This table gives calculated minimum direct gap and minimum optical phonon frequency for 9 crystals of space group P6_3/mmc. The calculations used rVV10 and were run in VASP 6.6.1. Values of the mean atomic mass come from the chemical formula alone and are not outputs of the calculations.

```
crystal  mean atomic mass (u)  minimum direct gap (eV)  min. optical phonon at Γ (cm⁻¹)
C                        12.0                     5.04                             43.4
BN                       12.4                     3.59                             33.2
MoS2                     53.4                     1.55                             29.4
WS2                      82.7                     1.69                             25.4
MoSe2                    84.6                     1.30                             24.8
MoTe2                   117.0                     0.93                             23.0
WTe2                    146.3                     0.89                             20.6
InS                      73.4                     0.30                             20.4
GaSe                     74.3                     0.34                             11.6
```

- Of the crystals listed, C has the highest minimum optical phonon frequency, at 43.4 cm⁻¹, and GaSe has the lowest, at 11.6 cm⁻¹.
- There is a general tendency for the minimum direct gap to be larger when the minimum optical phonon frequency is higher.
- Against this tendency, the minimum direct gap of MoS2 is smaller than that of WS2, 1.55 eV as opposed to 1.69 eV, even though MoS2 has the higher minimum optical phonon frequency of the two (29.4 cm⁻¹ as opposed to 25.4 cm⁻¹).
- In the series MoS2 29.4 cm⁻¹, MoSe2 24.8 cm⁻¹, MoTe2 23.0 cm⁻¹, where one element is replaced by the next one down in the same group, the minimum optical phonon frequency falls at each step.